We calculate ionisation energy, minimum direct gap and electron affinity for 8 films with (110) faces with PBEsol+D3(BJ), running GPAW 26.7.0, and list the results below. The structures come from an earlier relaxation with r2SCAN, a different method from the one used here.

```
crystal       crystal structure    film  ionisation energy (eV)  minimum direct gap (eV)  electron affinity (eV)
CdGeAs2(110)              I-42d   8.4 Å                   4.968                      0.8                     4.3
CuBr(110)           zinc blende   8.1 Å                   5.098                      1.3                     3.8
SrCaPCl(110)             P4/mmm  15.2 Å                   3.355                      0.6                     2.7
HgS(110)            zinc blende   4.2 Å                   5.590                      1.2                     4.4
Li2SiO3(110)             Cmc2_1   4.7 Å                   5.567                      3.9                     1.6
GaSb(110)           zinc blende   8.6 Å                   4.459                      1.0                     3.9
InSb(110)           zinc blende  13.8 Å                   4.557                      0.5                     4.1
MgTe(110)             rock salt   4.2 Å                   4.993                      1.5                     3.4
```

The minimum direct gap is largest for Li2SiO3(110) (3.9 eV) and smallest for InSb(110) (0.5 eV). The minimum direct gap and the ionisation energy tend to rise together here: a larger minimum direct gap usually comes with a higher ionisation energy. Compare MgTe(110) with HgS(110): the minimum direct gap of MgTe(110) is larger (1.5 eV against 1.2 eV), and still its ionisation energy is lower, at 4.993 eV against 5.590 eV.